**Crystals of space group R3m: formation energy, Poisson's ratio, band gap and elastic constant C44**

The table below lists the formation energy, Poisson's ratio, band gap and elastic constant C44 of 7 crystals of space group R3m, calculated with PBEsol in VASP 6.6.1.

| crystal | formation energy (eV/atom) | Poisson's ratio | band gap (eV) | C44 (GPa) |
|---|---|---|---|---|
| HgNO3 | -0.25 | 0.410 | 0.00 | 3.4 |
| InCdAsTe | -0.25 | 0.322 | 0.00 | 16.3 |
| GaIn4Sb2P3 | -0.08 | 0.307 | 0.00 | 23.1 |
| GePbSeS | -0.37 | 0.297 | 0.17 | 19.8 |
| Al3GaSb2As2 | -0.21 | 0.273 | 0.00 | 29.1 |
| BiSb | -0.01 | 0.268 | 0.00 | 24.8 |
| Ge2TeSe | -0.16 | 0.220 | 0.41 | 39.1 |

Crystals with a higher Poisson's ratio tend to have a lower elastic constant C44. An exception: GaIn4Sb2P3 has a higher Poisson's ratio than GePbSeS (0.307 and 0.297), but the elastic constant C44 of GaIn4Sb2P3, 23.1 GPa, is higher than that of GePbSeS, 19.8 GPa. The Poisson's ratio ranges from 0.220 for Ge2TeSe to 0.410 for HgNO3.